Crystals that contain sodium, calculated band gap, effective electron mass, effective hole mass and volume per atom

For 12 crystals that contain sodium, band gap, effective electron mass, effective hole mass and volume per atom were calculated with rSCAN using GPAW. The results are tabulated below.

\begin{tabular}{lrrrrr}
\hline
crystal & structure & band gap (eV) & electron mass (mₑ) & hole mass (mₑ) & volume per atom (Å³) \\
\hline
Na3Sb & P6\_3/mmc & 0.8 & 0.106 & 0.31 & 29.43 \\
Na2PdC2 & P-3m1 & 1.0 & 0.232 & 0.77 & 17.88 \\
Na2Zn3Te4 & P-43m & 1.4 & 0.126 & 0.31 & 30.04 \\
Na2TeBr6 & Fm-3m & 2.0 & 0.366 & 1.41 & 33.34 \\
NaAgIBr & R3m & 2.5 & 0.268 & 0.88 & 28.30 \\
NaAgBrCl & R3m & 2.8 & 0.324 & 1.25 & 23.39 \\
NaLiS & half-Heusler & 3.7 & 0.346 & 0.95 & 19.65 \\
NaBr & rock salt & 4.9 & 0.328 & 1.04 & 26.26 \\
Na4Br3Cl & Pm-3m & 5.1 & 0.345 & 1.10 & 25.22 \\
Na2BrCl & P4/mmm & 5.3 & 0.363 & 1.14 & 24.15 \\
Na4BrCl3 & Pm-3m & 5.6 & 0.382 & 1.23 & 23.03 \\
NaCl & rock salt & 5.9 & 0.399 & 1.35 & 21.88 \\
\hline
\end{tabular}

The band gap and the effective electron mass largely follow each other: a larger band gap usually comes with a larger effective electron mass. One exception is NaBr compared with Na2TeBr6: its band gap is larger (4.9 eV against 2.0 eV), but its effective electron mass is smaller (0.328 mₑ against 0.366 mₑ).